What follows is a table of mean nearest-neighbour distance, elastic constant C44 and transverse speed of sound for 9 crystals of space group R-3m, computed with UPET 0.3.1 at the PET-OMat-S level. No calculation is needed for the mean atomic mass, which is obtained from the composition given by the formula.

| crystal | mean nearest-neighbour distance (Å) | mean atomic mass (u) | C44 (GPa) | transverse speed of sound (km/s) |
|---|---|---|---|---|
| Ti2SiN | 2.243 | 34 | 23 | 2.972 |
| SnPbTe2 | 3.231 | 145 | 34 | 1.667 |
| HfCo3 | 2.514 | 89 | 45 | 2.134 |
| TbLuTe2 | 3.037 | 147 | 50 | 1.608 |
| Ta2CrC2 | 2.133 | 88 | 123 | 3.222 |
| ScAlN2 | 2.126 | 25 | 129 | 5.820 |
| VCr4N5 | 2.046 | 33 | 148 | 4.444 |
| TaCr4C5 | 2.072 | 45 | 165 | 4.096 |
| Zr2Hf2NbN5 | 2.248 | 70 | 173 | 3.633 |

Looking at the transverse speed of sound and the mean atomic mass side by side, one tends to fall as the other rises: a higher transverse speed of sound mostly comes with a lower mean atomic mass. An example that runs the other way is Zr2Hf2NbN5, whose transverse speed of sound of 3.633 km/s is higher than the 2.972 km/s of Ti2SiN, while its mean atomic mass, 70 u, is higher than the 34 u found for Ti2SiN.